A look at density, formation energy and mean nearest-neighbour distance in crystals that contain platinum

Using VASP and PBE, we calculated the density, formation energy and mean nearest-neighbour distance for 9 crystals that contain platinum, and the table shows the results. The mean atomic mass is simply worked out from the formula, not calculated like the other properties.

```
crystal	structure	density (g/cm³)	formation energy (eV/atom)	mean atomic mass (u)	mean nearest-neighbour distance (Å)
CuPt	WC type	15.29	-0.149	129.31	2.690
Fe2Pd3Pt3	P-4m2	14.26	-0.151	127.02	2.754
CoPtRuMoSi8	P2/m	6.21	-0.249	56.31	2.385
Pt3Sn2TeS	R3m	10.36	-0.275	140.33	2.517
Ni2Pd2PtSi3	Pm	9.05	-0.408	76.20	2.348
Pd3PtSi3Ge	Pm	8.97	-0.542	83.90	2.464
Ni4Pt4Si7Ge	Pm	9.51	-0.567	80.27	2.353
CoPt2RuSi4	Pm	9.80	-0.634	82.81	2.384
MgPt6PbO8	Pm-3	12.69	-0.694	95.62	2.135
```

No crystal in the table exceeds the formation energy of CuPt, at -0.149 eV/atom, and none falls below that of MgPt6PbO8, at -0.694 eV/atom. Here mean nearest-neighbour distance and formation energy go hand in hand. Where the mean nearest-neighbour distance is larger, the formation energy is usually higher too. Compare CoPt2RuSi4 with Ni2Pd2PtSi3. CoPt2RuSi4 has a larger mean nearest-neighbour distance, 2.384 Å against 2.348 Å, and still its formation energy, at -0.634 eV/atom, is lower than that of Ni2Pd2PtSi3, at -0.408 eV/atom. With 2.385 Å and 2.384 Å, CoPtRuMoSi8 and CoPt2RuSi4 are almost twins in mean nearest-neighbour distance. Their formation energy is another matter: -0.249 eV/atom for CoPtRuMoSi8, -0.634 eV/atom for CoPt2RuSi4. One caution applies here. Whether every one of these crystals can be made is not something such calculations reveal, and some are known only on paper.